We calculated the elastic constant C11, longitudinal speed of sound, elastic constant C44 and elastic constant C12 of 10 crystals that contain chlorine with PET-OMat-S, using UPET, and the results are listed below.

```json
[
  {"crystal": "Ni2PCl (P-4m2)", "C11 (GPa)": 110.57, "longitudinal speed of sound (km/s)": 4.7, "C44 (GPa)": 17.82, "C12 (GPa)": 31.9},
  {"crystal": "Ca2SnPCl3 (P4/mmm)", "C11 (GPa)": 81.75, "longitudinal speed of sound (km/s)": 4.7, "C44 (GPa)": 10.59, "C12 (GPa)": 13.0},
  {"crystal": "CoNiPCl (P3m1)", "C11 (GPa)": 67.85, "longitudinal speed of sound (km/s)": 4.2, "C44 (GPa)": 11.38, "C12 (GPa)": 41.0},
  {"crystal": "BaSrPCl (P4/mmm)", "C11 (GPa)": 61.81, "longitudinal speed of sound (km/s)": 4.1, "C44 (GPa)": 14.38, "C12 (GPa)": 30.0},
  {"crystal": "LiCl (rock salt)", "C11 (GPa)": 51.39, "longitudinal speed of sound (km/s)": 5.4, "C44 (GPa)": 25.89, "C12 (GPa)": 22.4},
  {"crystal": "MgCdAsCl (P3m1)", "C11 (GPa)": 47.55, "longitudinal speed of sound (km/s)": 3.5, "C44 (GPa)": 11.72, "C12 (GPa)": 34.2},
  {"crystal": "NaCl (rock salt)", "C11 (GPa)": 46.78, "longitudinal speed of sound (km/s)": 4.5, "C44 (GPa)": 13.16, "C12 (GPa)": 11.9},
  {"crystal": "Li6MnCl8 (Fm-3m)", "C11 (GPa)": 42.53, "longitudinal speed of sound (km/s)": 4.6, "C44 (GPa)": 21.28, "C12 (GPa)": 18.1},
  {"crystal": "CsSnI2Cl (P4/mmm)", "C11 (GPa)": 39.24, "longitudinal speed of sound (km/s)": 2.7, "C44 (GPa)": 5.43, "C12 (GPa)": 5.6},
  {"crystal": "K2CdCl4 (I4/mmm)", "C11 (GPa)": 37.11, "longitudinal speed of sound (km/s)": 3.5, "C44 (GPa)": 5.52, "C12 (GPa)": 7.6}
]
```

The highest longitudinal speed of sound in the table belongs to LiCl (5.4 km/s). The lowest longitudinal speed of sound belongs to CsSnI2Cl (2.7 km/s). On the whole, a higher elastic constant C44 goes with a higher longitudinal speed of sound in this table. Expect some exceptions. Compare BaSrPCl with Ca2SnPCl3: BaSrPCl has a higher elastic constant C44 (14.38 GPa versus 10.59 GPa), and still its longitudinal speed of sound of 4.1 km/s is lower than the 4.7 km/s of Ca2SnPCl3.